## Summary of work function and density of states near the Fermi level in films with (101) faces

The table lists work function and density of states near the Fermi level for 12 films with (101) faces, calculated with LDA in SIESTA. Prior to these runs, each structure was relaxed with PBEsol.

| crystal | crystal structure | film | work function (eV) | DOS within 0.2 eV of the Fermi level (states/eV per atom) |
|---|---|---|---|---|
| CoNiSi4(101) | P4/mmm | 12.3 Å | 5.03 | 0.26 |
| Zr2Ir(101) | I4/mcm | 6.4 Å | 3.59 | 1.22 |
| Zr2Si(101) | I4/mcm | 10.3 Å | 3.14 | 0.78 |
| TiSb2(101) | I4/mcm | 4.3 Å | 4.59 | 0.94 |
| Co2B(101) | I4/mcm | 6.4 Å | 4.79 | 1.30 |
| W2B(101) | I4/mcm | 5.4 Å | 4.26 | 0.74 |
| Ta2Co(101) | I4/mcm | 9.5 Å | 4.13 | 1.05 |
| CsMn2P2(101) | I4/mmm | 10.9 Å | 3.82 | 0.66 |
| Ta2Si(101) | – | 10 Å, Si at the surface | 4.02 | 0.82 |
| PdPt(101) | P4/mmm | 6.7 Å | 5.81 | 2.16 |
| NiRuSi3Ge(101) | – | 13 Å, Ge at the surface | 4.62 | 0.31 |
| TlNi2Se2(101) | I4/mmm | 3.7 Å | 4.51 | 0.81 |

Of all entries, PdPt(101) has the highest density of states near the Fermi level, at 2.16 states/eV per atom, and CoNiSi4(101) the lowest, at 0.26 states/eV per atom. Sorting by the density of states near the Fermi level gives no clear trend in the work function. Mean density of states near the Fermi level: 0.46 states/eV per atom for the 3 crystals that contain nickel, 1.07 states/eV per atom for the others.